# Results for crystals that contain sulfur: Poisson's ratio and band gap

Below are Poisson's ratio and band gap for 9 crystals that contain sulfur. These are calculated values, obtained with r2SCAN+rVV10 in VASP 6.6.1.

| crystal | structure | Poisson's ratio | band gap (eV) |
|---|---|---|---|
| MoTeS | R3m | 0.2332 | 0.6 |
| PtSnSe2S2 | P3m1 | 0.2481 | 0.6 |
| SnS2 | Fd-3m | 0.2317 | 1.4 |
| HgS | P3_221 | 0.2589 | 1.6 |
| Cd4Se3S | P3m1 | 0.3813 | 1.1 |
| HfSeS | R3m | 0.2720 | 0.5 |
| MgCdSeS | Pmm2 | 0.3662 | 2.1 |
| PbS2 | P6_3mc | 0.2832 | 0.3 |
| ZrHfSn2Se4S4 | C2/m | 0.2564 | 0.0 |

No clear link between the Poisson's ratio and the band gap is seen here. For MgCdSeS the band gap is 2.1 eV, the largest value here. For ZrHfSn2Se4S4 it is 0.0 eV, the smallest value.